Crystals of space group R-3m that contain bromine: density, mean nearest-neighbour distance and band gap

The table lists the density, mean nearest-neighbour distance and band gap of 8 crystals of space group R-3m that contain bromine. All values were calculated with PBE in VASP.

| crystal | density (g/cm³) | mean nearest-neighbour distance (Å) | band gap (eV) |
|---|---|---|---|
| Mg2PBr | 3.0 | 2.694 | 1.1 |
| Cu2SbBr | 6.8 | 2.715 | 0.0 |
| Mg2AsBr | 3.6 | 2.762 | 0.7 |
| Cs4NbAlBr12 | 3.8 | 2.788 | 0.3 |
| Mg2SbBr | 3.8 | 2.931 | 0.0 |
| Mg2BiBr | 4.9 | 2.987 | 0.0 |
| Sn8Sb4BrCl3 | 5.4 | 3.105 | 0.0 |
| K2BrCl | 2.3 | 3.248 | 4.5 |

The band gap tends to fall as the density rises. Some crystals do not follow this. Split the table into the 3 crystals that contain antimony and the rest. The mean band gap is 0.0 eV for the first group and 1.3 eV for the second.